**Crystals that contain tantalum: calculated shear modulus, bulk modulus and Poisson's ratio**

For 9 crystals that contain tantalum, the table reports the shear modulus, bulk modulus and Poisson's ratio. All entries come from PET-OMat-S calculations that we run in UPET 0.3.1.

```
crystal,structure,shear modulus (GPa),bulk modulus (GPa),Poisson's ratio
HfTa2C3,Immm,190.0,286,0.2281
TaNb2AsP2,Cm,102.4,183,0.2644
TaNbN2,Pbcm,177.2,336,0.2760
TaVC2,Imm2,137.0,291,0.2963
Ta7Ni6,R-3m,88.5,201,0.3083
TaNbCrN3,P3m1,104.2,267,0.3271
HfTaC2,P-6m2,76.2,218,0.3437
Ta3IrO8,P2/m,77.1,233,0.3509
TaAs,rock salt,45.7,153,0.3643
```

The highest shear modulus belongs to HfTa2C3 (190.0 GPa) and the lowest shear modulus to TaAs (45.7 GPa). The shear modulus and the Poisson's ratio run in opposite directions: where the shear modulus is higher, the Poisson's ratio is usually lower. Compared with TaNb2AsP2, TaVC2 has a higher shear modulus (137.0 GPa against 102.4 GPa), yet a higher Poisson's ratio (0.2963 against 0.2644), contrary to the trend. Although the shear modulus of TaNb2AsP2 (102.4 GPa) is close to that of TaNbCrN3 (104.2 GPa), their Poisson's ratio differs clearly, at 0.2644 and 0.3271.